Here I have collected effective electron mass and band gap for 8 crystals that contain sodium. All values were calculated with MS2, using VASP 6.6.1. All structures had first been relaxed using PBEsol.

| crystal | electron mass (mₑ) | band gap (eV) |
|---|---|---|
| Na2Ag2TeSe (P4mm) | 0.093 | 0.43 |
| NaAgTe (P4/nmm) | 0.110 | 0.73 |
| Na2Ag2TeSe (P4/nmm) | 0.090 | 0.41 |
| NaTlO2 (R-3m) | 0.232 | 0.77 |
| Na6S2ClO8F (Fm-3m) | 0.535 | 5.35 |
| NaIn2AgS4 (C2/m) | 0.181 | 1.34 |
| Na6Se2ClO8F (Fm-3m) | 0.544 | 4.39 |
| Na6Te2ClO8F (Fm-3m) | 0.574 | 3.41 |

- Na6Te2ClO8F has the largest effective electron mass here, at 0.574 mₑ, and Na2Ag2TeSe (P4/nmm) the smallest, at 0.090 mₑ.
- On the whole, the band gap rises with the effective electron mass: where the effective electron mass is larger, the band gap is mostly larger too.
- Compare Na6Te2ClO8F and Na6S2ClO8F: effective electron mass 0.574 mₑ and 0.535 mₑ, band gap 3.41 eV and 5.35 eV. Here the crystal with the larger effective electron mass has the smaller band gap, against the trend.
- Taking the 3 crystals that contain chlorine separately, their mean effective electron mass comes to 0.551 mₑ, while the others average 0.141 mₑ.